Table of band gap and electron affinity: films that contain silicon

For this table we calculated the band gap and electron affinity of 8 films that contain silicon, using PBEsol as implemented in GPAW.

| crystal | crystal structure | film | band gap (eV) | electron affinity (eV) |
|---|---|---|---|---|
| SiO2(100) | P4_32_12 | 5.0 Å | 6.103 | 2.3 |
| SiGeSn(010) | Cm | 4.2 Å, H-capped | 1.840 | 3.1 |
| ZrSiN2F2(010) | Fdd2 | 9.8 Å | 2.839 | 3.3 |
| Si5Ge(100) | I-4m2 | 5.8 Å, H-capped | 1.370 | 3.4 |
| SiGe3(11-20) | P3m1 | 11.8 Å, H-capped | 0.853 | 3.5 |
| Si3Sn(100) | Pmn2_1 | 10.1 Å, H-capped | 0.909 | 3.7 |
| Si3PbC4(11-20) | P3m1 | 8.1 Å | 0.151 | 4.1 |
| MgSiP2(110) | I-42d | 12.2 Å | 1.127 | 4.3 |

On the whole, electron affinity and band gap move in opposite directions here: a larger electron affinity usually comes with a smaller band gap. An example that goes the other way: the electron affinity of MgSiP2(110) (4.3 eV) is larger than that of SiGe3(11-20) (3.5 eV), and still MgSiP2(110) has a larger band gap, 1.127 eV compared with 0.853 eV. If you sort by electron affinity, MgSiP2(110) comes out on top with 4.3 eV, while SiO2(100) sits at the bottom with 2.3 eV.